Elastic constant C44 and bulk modulus across crystals of three elements

Here we report the elastic constant C44 and bulk modulus for 10 crystals of three elements, all calculated with EAM using LAMMPS 22 Jul 2025.

| crystal | C44 (GPa) | bulk modulus (GPa) |
|---|---|---|
| FeCoPd2 (Heusler) | 89.89 | 167.66 |
| Fe3Pd2Pt (P4/mmm) | 87.16 | 184.46 |
| TaW5Mo2 (I4/mmm) | 137.03 | 278.48 |
| ZrTiTa12 (R-3) | 55.70 | 177.38 |
| AlCu2Ag (R3m) | 30.17 | 115.46 |
| CoNiPd (P3m1) | 49.08 | 160.23 |
| CoNiCu2 (P3m1) | 45.16 | 142.11 |
| FeCo2Cu (P4/mmm) | 93.71 | 143.55 |
| FeNi6Pt (Fm-3m) | 118.31 | 194.72 |
| CoCu3Pt2 (P3m1) | 40.76 | 155.27 |

Crystals with a higher elastic constant C44 mostly have a higher bulk modulus as well. The tendency does not hold for FeCo2Cu and ZrTiTa12. Although FeCo2Cu has a higher elastic constant C44 (93.71 GPa, against 55.70 GPa for ZrTiTa12), its bulk modulus of 143.55 GPa is lower than the 177.38 GPa of ZrTiTa12.

AlCu2Ag shows the lowest elastic constant C44 (30.17 GPa), while TaW5Mo2 shows the highest (137.03 GPa). Averaged over the 4 crystals that contain iron, the elastic constant C44 comes to 97.27 GPa. The other crystals give a mean of 59.65 GPa.